### Fermi velocity and mean nearest-neighbour distance for crystals of space group P4/mmm: calculated values

For 9 crystals of space group P4/mmm, the Fermi velocity and mean nearest-neighbour distance were calculated with optB88-vdW, using VASP, and are collected in the following table. The mean atomic mass in the table was not calculated but follows from the formula of each crystal.

```
crystal  mean atomic mass (u)  mean Fermi velocity (×10⁵ m/s)  mean nearest-neighbour distance (Å)
In2CuIr                 121.4                           4.432                               2.8349
Ga2TeS                   74.8                           8.637                               2.8236
Ti3In                    64.6                           1.869                               2.8220
CuPd2Sn                  98.8                           6.322                               2.7961
TaNbRu2                 119.0                           3.810                               2.7243
Al2CuIr                  77.4                           7.071                               2.5924
ZrTiN2                   41.8                           6.803                               2.2176
SrCuO2                   45.8                           6.559                               2.1347
SrNiO2                   44.6                           2.364                               2.0943
```

Of all crystals listed, Ga2TeS has the highest Fermi velocity, at 8.637 ×10⁵ m/s, and Ti3In the lowest, at 1.869 ×10⁵ m/s. In this table, the Fermi velocity does not follow the mean atomic mass in any clear way.